Electron affinity and band gap of films with (11-20) faces

All of the numbers in the following table come from calculations with r2SCAN, run in GPAW. They give the electron affinity and band gap of 14 films with (11-20) faces.

```
crystal           crystal structure             film  electron affinity (eV)  band gap (eV)
SiC(11-20)                 wurtzite  7.7 Å, H-capped                   1.862           3.48
LiCuS(11-20)               P6_3/mmc            3.9 Å                   1.480           2.73
MgCdTe2(11-20)                  R3m            9.2 Å                   3.471           2.38
YTlS2(11-20)                   R-3m            7.9 Å                   2.793           2.14
Mg2PCl(11-20)                 P-6m2           11.2 Å                   3.013           2.05
CaZn2P2(11-20)                P-3m1            4.0 Å                   2.715           1.99
Al2AsP(11-20)                   R3m            7.9 Å                   4.192           1.64
SiGe(11-20)                wurtzite  9.9 Å, H-capped                   3.144           1.59
CaBe2As2(11-20)               P-3m1            5.8 Å                   3.233           1.12
GaInAs2(11-20)                  R3m           12.5 Å                   4.054           1.08
CdO(11-20)                 wurtzite            7.3 Å                   5.056           0.97
AlGaInAs3(11-20)               P3m1            6.2 Å                   4.689           0.70
SrAlSnH(11-20)                 P3m1            4.5 Å                   3.330           0.52
KCrS2(11-20)                   R-3m            5.4 Å                   3.239           0.31
```

Of all the crystals listed, CdO(11-20) has the largest electron affinity (5.056 eV) and LiCuS(11-20) the smallest (1.480 eV). In most cases, the crystal with the larger band gap of a pair is also the one whose electron affinity is smaller, so one property tends to fall as the other rises. An exception can be found in MgCdTe2(11-20) and SiGe(11-20). With 2.38 eV, MgCdTe2(11-20) has a larger band gap than SiGe(11-20) with 1.59 eV, yet its electron affinity (3.471 eV) is larger than the electron affinity of SiGe(11-20) (3.144 eV). Likewise, Al2AsP(11-20) and KCrS2(11-20) do not follow the pattern. With 1.64 eV, Al2AsP(11-20) has the larger band gap, compared with 0.31 eV for KCrS2(11-20), and yet the electron affinity of Al2AsP(11-20), which is 4.192 eV, is larger than that of KCrS2(11-20), which is 3.239 eV.